Calculated quantities: minimum direct gaps. Set: 13 crystals that contain bismuth. Method: PBEsol. Program: FLEUR MaX-R8.1. Prior to these calculations, all structures were relaxed with HSE06. Mean atomic mass is listed for reference. It is determined by the formula and not by the calculations.

| crystal | structure | minimum direct gap (eV) | mean atomic mass (u) |
|---|---|---|---|
| Bi2SeO2 | I4/mmm | 1.4 | 105.79 |
| Ca4Bi2O | I4/mmm | 1.1 | 84.90 |
| YBiSeO2 | Cmcm | 1.9 | 81.77 |
| Ca8Bi3SbO2 | Amm2 | 1.1 | 78.67 |
| Ba2TaBiO6 | C2/m | 2.5 | 76.06 |
| Ca8Bi3AsO2 | Amm2 | 1.2 | 75.32 |
| Ba2BiSbO6 | R-3 | 2.8 | 70.14 |
| SrBi2O6 | P-31m | 1.7 | 66.84 |
| GaWBiO6 | P312 | 1.8 | 62.06 |
| NbBiO4 | P2/c | 2.2 | 60.98 |
| GaBiTeO6 | P312 | 2.6 | 55.81 |
| SrBiAsO6 | P312 | 2.0 | 51.95 |
| Li9BiSb2 | Immm | 0.7 | 42.91 |

Of all entries, Ba2BiSbO6 has the largest minimum direct gap, 2.8 eV, and Li9BiSb2 the smallest, 0.7 eV. The values of mean atomic mass and minimum direct gap in the table are not related in a clear way. A close match in mean atomic mass between Ba2TaBiO6 and Ca8Bi3AsO2 (76.06 u, 75.32 u) is accompanied by a clear difference in minimum direct gap (2.5 eV, 1.2 eV).